**Calculated shear modulus and mean nearest-neighbour distance for crystals of three elements**

The table lists 7 crystals of three elements with their shear modulus and mean nearest-neighbour distance. We calculated these values with RPBE+D3, using VASP 6.6.1.

| crystal | shear modulus (GPa) | mean nearest-neighbour distance (Å) |
|---|---|---|
| BiBrO (P4/nmm) | 22 | 2.65 |
| BaSnO3 (cubic perovskite) | 87 | 2.27 |
| InB3N4 (P-43m) | 146 | 1.72 |
| Al2SbAs (P-4m2) | 34 | 2.55 |
| BiClO (P4/nmm) | 25 | 2.60 |
| SrSnO3 (cubic perovskite) | 84 | 2.23 |
| BiIO (P4/nmm) | 19 | 2.73 |

A larger mean nearest-neighbour distance usually goes with a lower shear modulus in this set. BaSnO3 and SrSnO3 run against this trend. BaSnO3 has the larger mean nearest-neighbour distance (2.27 Å against 2.23 Å). Yet its shear modulus is higher (87 GPa against 84 GPa).

BiIO has the largest mean nearest-neighbour distance in the table, at 2.73 Å. InB3N4 has the smallest, at 1.72 Å. The mean nearest-neighbour distance increases monotonically in BiClO 2.60 Å, BiBrO 2.65 Å, BiIO 2.73 Å, where one element goes down its group.